Band gap, density and effective electron mass for a set of crystals that contain carbon

Calculations with HSE06 in VASP supply the band gap, density and effective electron mass of 18 crystals that contain carbon, and these values make up the table below. The column of mean atomic masses is derived from the formulas and not from the calculations.

| crystal | structure | band gap (eV) | mean atomic mass (u) | density (g/cm³) | electron mass (mₑ) |
|---|---|---|---|---|---|
| Zr2HfSiC4 | P3m1 | 1.395 | 54.6 | 6.2 | 0.540 |
| Ga4SeC2S | I-4 | 2.248 | 51.7 | 5.2 | 0.310 |
| InSiCN | P3m1 | 2.722 | 42.2 | 5.6 | 0.251 |
| AlIn2Si3C3N3 | P31m | 3.381 | 34.9 | 4.9 | 0.298 |
| GeSiC2 | P-4m2 | 2.315 | 31.2 | 4.7 | 0.292 |
| CuCSN | P6_3mc | 3.493 | 30.4 | 2.8 | 0.789 |
| CuCSN | R3m | 3.549 | 30.4 | 2.8 | 0.507 |
| Si3GeC2 | Cmc2_1 | 1.861 | 30.2 | 3.8 | 0.293 |
| Al2InSi3C3N3 | P31m | 4.096 | 27.6 | 4.2 | 0.361 |
| ZnCN2 | I-42d | 4.861 | 26.4 | 3.2 | 0.792 |
| MgZn3C4N8 | C2 | 4.905 | 23.8 | 2.9 | 0.775 |
| MgZnC2N4 | I2_12_12_1 | 5.057 | 21.2 | 2.6 | 0.769 |
| Al4C3 | R-3m | 2.178 | 20.6 | 3.0 | 0.339 |
| SiC | P6_3mc | 3.175 | 20.0 | 3.2 | 0.344 |
| Mg3ZnC4N8 | C2 | 5.151 | 18.6 | 2.2 | 0.743 |
| Mg2C3 | Pnnm | 2.447 | 16.9 | 2.2 | 0.439 |
| MgCN2 | I-42d | 5.429 | 16.1 | 1.9 | 0.718 |
| SiC2N4 | Pn-3m | 5.586 | 15.4 | 1.2 | 1.132 |

Among these crystals, SiC2N4 has the largest effective electron mass and InSiCN the smallest. On the whole, crystals with a larger effective electron mass also have a larger band gap. One exception is Zr2HfSiC4. Its effective electron mass of 0.540 mₑ exceeds the 0.298 mₑ of AlIn2Si3C3N3, while its band gap, at 1.395 eV, is smaller than that of AlIn2Si3C3N3, at 3.381 eV. The 4 crystals that contain zinc have a mean effective electron mass of 0.770 mₑ, the others one of 0.472 mₑ.